The following table contains the Debye temperature and density of 18 crystals that contain oxygen. None of the values are measured. They were obtained from calculations with MACE-MPA-0 in MACE 0.3.16. A calculation of this kind does not reveal whether a crystal can be made. Some of the crystals considered here exist only on paper.

\begin{tabular}{lrr}
\hline
crystal & elastic Debye temperature (K) & density (g/cm³) \\
\hline
LaIrPb2O6 (R-3) & 225.9 & 9.01 \\
LaBiO4 (C2/c) & 339.4 & 7.47 \\
ZnSnO3 (R32) & 406.6 & 6.51 \\
ZrSnPb2O6 (P4/mmm) & 408.7 & 8.29 \\
LuSiO (R-3m) & 426.6 & 7.51 \\
Ce3ZrO8 (Pm-3m) & 437.7 & 6.80 \\
Ca3PbO4 (C2/m) & 439.7 & 5.32 \\
Ca3Ru2O7 (I4/mmm) & 447.6 & 4.77 \\
AlCoBi2O6 (P4/mmm) & 455.6 & 8.95 \\
SrAl2SnO6 (P4/mmm) & 461.4 & 5.45 \\
ScIn3O6 (Pc) & 470.6 & 6.45 \\
TaNbSb2O10 (P1) & 480.9 & 6.53 \\
MnAlIn2O6 (P-3m1) & 501.8 & 5.77 \\
Na2CrInO4 (C2/m) & 520.4 & 4.82 \\
KSrNb2O6 (P4/mmm) & 571.7 & 5.03 \\
MoTe3O12 (P4/mmm) & 608.2 & 4.98 \\
LaYAl2O6 (R-3) & 664.5 & 5.81 \\
Al3GaO6 (R3) & 845.5 & 4.54 \\
\hline
\end{tabular}

The density and the Debye temperature tend to move in opposite directions: most crystals with a higher density have a lower Debye temperature. A case that does not fit is that of LaYAl2O6 and Ca3Ru2O7. The density is 5.81 g/cm³ for LaYAl2O6 and 4.77 g/cm³ for Ca3Ru2O7, and the Debye temperature is 664.5 K and 447.6 K, so the crystal with the higher density here has the higher Debye temperature.

The same kind of departure appears when AlCoBi2O6 is compared with ZnSnO3. At 8.95 g/cm³, the density of AlCoBi2O6 is higher than that of ZnSnO3, which is 6.51 g/cm³, but the Debye temperature of AlCoBi2O6, at 455.6 K, is higher than the value of 406.6 K for ZnSnO3. Grouping the table shows a difference in Debye temperature: a mean of 358.1 K for the 3 crystals that contain lead, and 509.2 K for the rest.